**Germanium-doped crystals that contain silver compared by distance to the site's neighbours and substitution energy**

The table below lists the distance to the site's neighbours and substitution energy of 10 germanium-doped crystals that contain silver, calculated with PET-OMAD-S in UPET.

| crystal | crystal structure | defect | mean distance to neighbours (Å) | substitution energy (eV) |
|---|---|---|---|---|
| ZnAg2SiO4 | Pc | Ge-doped, cell of 32 atoms | 1.77 | 3.3 |
| AlGaAg2Te4 | I-4 | Ge-doped, cell of 32 atoms | 2.71 | 1.4 |
| Ca3Ag3BiP2 | P-6 | Ge-doped, cell of 27 atoms | 2.90 | 1.0 |
| BeAg2SiS4 | I-4 | Ge-doped, cell of 40 atoms | 2.24 | 0.9 |
| AlNiCuAg | F-43m | Ge-doped, cell of 32 atoms | 2.54 | 0.7 |
| Ag | hcp | Ge-doped, cell of 36 atoms | 2.86 | 0.3 |
| Ag2CO3 | P2_1/m | Ge-doped, cell of 36 atoms | 1.73 | 0.3 |
| SrAg2Si2 | I4/mmm | Ge-doped, cell of 25 atoms | 2.39 | -0.1 |
| InAgO2 | R-3m | Ge-doped, cell of 28 atoms | 1.94 | -0.1 |
| K2AgBiSb2 | P-4m2 | Ge-doped, cell of 24 atoms | 2.72 | -0.2 |

The substitution energy ranges from -0.2 eV for Ge-doped K2AgBiSb2 to 3.3 eV for Ge-doped ZnAg2SiO4. Plotted against each other, the substitution energy and the distance to the site's neighbours of these crystals scatter without a clear trend.

Defects here carry no charge, and their energies are taken relative to the pure elements with which atoms are exchanged.